### Electron affinity, minimum direct gap and ionisation energy in films that contain selenium

Using GPAW 26.7.0 and HSE06@PBE, I worked out the electron affinity, minimum direct gap and ionisation energy of 10 films that contain selenium. The results are gathered in the table. The geometries were relaxed beforehand, using PBE.

```
crystal,crystal structure,film,electron affinity (eV),minimum direct gap (eV),ionisation energy (eV)
Ca3Se2S(11-20),P-6m2,10.2 Å,2.09,3.220,5.24
Mg2SeS(11-20),P3m1,8.3 Å,3.05,4.006,7.05
ZnBeSe2(110),I-42d,9.7 Å,3.11,3.502,6.47
TlAgSe(010),Pnma,9.4 Å,3.50,1.885,5.38
ZnSe(110),zinc blende,12.2 Å,3.83,2.553,6.39
BiSbSe3(100),Pnma,17.4 Å,4.23,1.588,5.66
CdSe(110),zinc blende,11.0 Å,4.33,1.911,6.24
HgSe(10-10),P3_221,8.7 Å,4.38,1.881,6.16
Te5Se(100),C2,11.7 Å,4.43,1.143,5.42
SnSe2(001),Fd-3m,11.1 Å,5.28,0.887,6.17
```

SnSe2(001) has the largest electron affinity here (5.28 eV), while Ca3Se2S(11-20) sits at the other end with 2.09 eV. The minimum direct gap and the electron affinity largely move against each other: the larger the one, the smaller the other, as a rule. The tendency does not hold for Mg2SeS(11-20) compared with Ca3Se2S(11-20). Although the minimum direct gap of Mg2SeS(11-20) is larger (4.006 eV against 3.220 eV), its electron affinity, 3.05 eV, is larger than the 2.09 eV of Ca3Se2S(11-20).